## Minimum direct gap and electron affinity for a set of films with (11-20) faces

This table gives calculated values of the minimum direct gap and electron affinity for 6 films with (11-20) faces. The calculations used WC as implemented in SIESTA 5.4.2. All structures used here had previously been relaxed with PBEsol.

\begin{tabular}{lrrrr}
\hline
crystal & crystal structure & film & minimum direct gap (eV) & electron affinity (eV) \\
\hline
CdGeN2(11-20) & P3m1 & 6.6 Å & 0.3 & 4.9 \\
CdSiN2(11-20) & R3m & 6.3 Å & 0.8 & 4.4 \\
ZrHgS3(11-20) & R-3c & 13.2 Å & 0.9 & 5.2 \\
Al4C3(11-20) & R-3m & 6.7 Å & 1.7 & 3.3 \\
ZnBe3Se2S2(11-20) & R3m & 5.4 Å & 1.7 & 4.4 \\
ScAlN2(11-20) & P3m1 & 8.3 Å & 2.4 & 1.8 \\
\hline
\end{tabular}

On the whole, the crystals whose minimum direct gap is larger are those whose electron affinity is smaller. One counterexample is ZrHgS3(11-20), whose minimum direct gap of 0.9 eV is larger than that of CdGeN2(11-20) (0.3 eV), although its electron affinity, 5.2 eV, is larger than the 4.9 eV of CdGeN2(11-20). The electron affinity ranges from 1.8 eV for ScAlN2(11-20) to 5.2 eV for ZrHgS3(11-20).